The table lists the maximum shift of a host atom, gap between filled and empty levels and maximum atomic spin moment of 9 point defects in crystals that contain sodium. All values were calculated with r2SCAN in VASP 6.6.1.

```
crystal	crystal structure	defect	max. shift of a host atom (Å)	gap between filled and empty levels (eV)	max. spin moment of an atom (μB)
NaLiSiH6	F-43m	H vacancy, cell of 35 atoms	0.1	0.4	0.11
Na2TaNbO6	C2	Nb interstitial, cell of 31 atoms	2.7	0.9	0.69
Na4HgP2	R-3m	P interstitial, cell of 29 atoms	2.4	0.6	0.20
Na3BN2	P2_1/c	Na vacancy (4-fold site), cell of 23 atoms	0.4	0.0	0.15
Na2SiO3	Cmc2_1	Si vacancy, cell of 35 atoms	1.5	1.1	0.87
NaAuF4	I4/mcm	F interstitial, cell of 25 atoms	0.2	0.1	0.46
NaSnP	P6_3mc	P interstitial, cell of 25 atoms	0.4	0.0	0.19
NaReO4	I4_1/a	H interstitial, cell of 25 atoms	0.3	0.8	0.66
NaYbS2	R-3m	Yb vacancy, cell of 27 atoms	0.1	0.0	0.26
```

In most pairs of crystals, the one with the larger maximum atomic spin moment also had the larger gap between filled and empty levels. The Yb vacancy in NaYbS2 and the H vacancy in NaLiSiH6 did not fit this. The maximum atomic spin moment of the Yb vacancy in NaYbS2 was larger (0.26 μB against 0.11 μB), but its gap between filled and empty levels, 0.0 eV, was smaller than the 0.4 eV of the H vacancy in NaLiSiH6. Likewise, the F interstitial in NaAuF4 had a larger maximum atomic spin moment than the P interstitial in Na4HgP2, 0.46 μB compared with 0.20 μB. Its gap between filled and empty levels, at 0.1 eV, was nevertheless smaller than the 0.6 eV recorded for the P interstitial in Na4HgP2. Averaged over the 3 crystals that contain oxygen, the gap between filled and empty levels was 0.9 eV. For the remaining crystals the mean was 0.2 eV.